**Density, mean nearest-neighbour distance, formation energy and minimum direct gap across crystals of three elements**

The table lists the density, mean nearest-neighbour distance, formation energy and minimum direct gap of 7 crystals of three elements, calculated with PBEsol+D3 in SIESTA 5.4.2.

| crystal | density (g/cm³) | mean nearest-neighbour distance (Å) | formation energy (eV/atom) | minimum direct gap (eV) |
|---|---|---|---|---|
| In4Se3S (R3m) | 5.39 | 2.628 | -0.549 | 0.31 |
| In2AsP (P-4m2) | 5.23 | 2.572 | -0.189 | 0.20 |
| CaCdF4 (Pmmn) | 4.80 | 2.336 | -3.210 | 4.29 |
| Si4SnC5 (I-4m2) | 4.24 | 1.928 | 0.024 | 1.10 |
| Mg2TeSe (Pmn2_1) | 3.63 | 2.617 | -1.007 | 2.08 |
| Mg5ZnS6 (Cmmm) | 3.06 | 2.559 | -1.551 | 1.76 |
| Mg2SeS (P3m1) | 2.73 | 2.487 | -1.375 | 2.85 |

CaCdF4 shows the lowest formation energy, -3.210 eV/atom, and Si4SnC5 the highest, 0.024 eV/atom. Crystals with a higher formation energy mostly have a smaller minimum direct gap. Compare Si4SnC5 with In4Se3S: Si4SnC5 has the higher formation energy (0.024 eV/atom versus -0.549 eV/atom) but the larger minimum direct gap (1.10 eV versus 0.31 eV).